The table lists 10 oxygen vacancies with their gap between filled and empty levels and outward shift of the neighbours. All values were calculated with PBE in the unnamed code.

```
crystal	crystal structure	defect	gap between filled and empty levels (eV)	mean outward shift of neighbours (Å)
Hf3GeO8	C2	O vacancy (site 2 of 4), cell of 23 atoms	2.1	-0.2
SiO2	P6_322	O vacancy (site 2 of 2), cell of 35 atoms	5.3	-0.4
LaCuO2	R-3m	O vacancy, cell of 31 atoms	1.4	-0.3
WO3	P4/nmm	O vacancy (next to 1 W), cell of 31 atoms	0.0	0.4
K2TaNbO6	P4/mmm	O vacancy (next to 2 Nb), cell of 39 atoms	0.0	0.2
Sc2P3H3O9	P6_3/m	O vacancy (2-fold site), cell of 33 atoms	3.0	-0.4
Ti3O	P-31c	O vacancy (site 2 of 2), cell of 47 atoms	0.0	0.0
Ba2ScSbO6	P4/mmm	O vacancy (next to 2 Sb), cell of 39 atoms	1.0	0.0
ScInSi2O7	C2	O vacancy (site 3 of 4), cell of 32 atoms	2.9	-0.3
LiTaO3	R3c	O vacancy, cell of 39 atoms	0.6	0.0
```

Compare the gap between filled and empty levels with the outward shift of the neighbours. In most cases the crystal whose gap between filled and empty levels is larger has the smaller outward shift of the neighbours. The O vacancy in Hf3GeO8 and the O vacancy in LaCuO2 break the pattern. With 2.1 eV against 1.4 eV, the O vacancy in Hf3GeO8 has the larger gap between filled and empty levels. Its outward shift of the neighbours of -0.2 Å is larger than the -0.3 Å of the O vacancy in LaCuO2.